Computed density of states near the Fermi level, degree of spin polarisation near the Fermi level, formation energy and maximum atomic spin moment of crystals of space group R-3m that contain sulfur

The following density of states near the Fermi level, degree of spin polarisation near the Fermi level, formation energy and maximum atomic spin moment values were obtained from VASP 6.6.1 calculations with PBEsol. The set comprised 10 crystals of space group R-3m that contain sulfur. It was not determined here whether each crystal could actually be produced. Some existed only as calculated structures.

| crystal | DOS within 0.2 eV of the Fermi level (states/eV per atom) | degree of spin polarisation (%) | formation energy (eV/atom) | max. spin moment of an atom (μB) |
|---|---|---|---|---|
| MnCoS2 | 0.720 | 46.0 | -0.3295 | 3.8 |
| Fe2SO | 1.079 | 43.4 | -0.4420 | 2.9 |
| FeCoS2 | 0.954 | 58.7 | -0.1929 | 2.9 |
| NaVS2 | 1.050 | 99.1 | -1.0459 | 1.8 |
| Fe3PtSiS2 | 0.850 | 31.6 | -0.1313 | 1.8 |
| Co3PtGeS2 | 0.866 | 1.9 | -0.1331 | 0.7 |
| Co3Pb2S2 | 0.609 | 41.1 | -0.2737 | 0.3 |
| InCo3BiS2 | 0.492 | 28.6 | -0.3457 | 0.3 |
| Co3GeSnS2 | 0.598 | 10.3 | -0.4142 | 0.2 |
| TaVS2 | 1.107 | 0.1 | -0.5583 | 0.1 |

In most cases, the crystals with the higher degree of spin polarisation near the Fermi level also showed the larger maximum atomic spin moment. Against the tendency, NaVS2 shows a higher degree of spin polarisation near the Fermi level than MnCoS2 (99.1 % vs. 46.0 %), while its maximum atomic spin moment is smaller (1.8 μB vs. 3.8 μB). The upper end of the degree of spin polarisation near the Fermi level range was 99.1 %, for NaVS2. The lower end was 0.1 %, for TaVS2.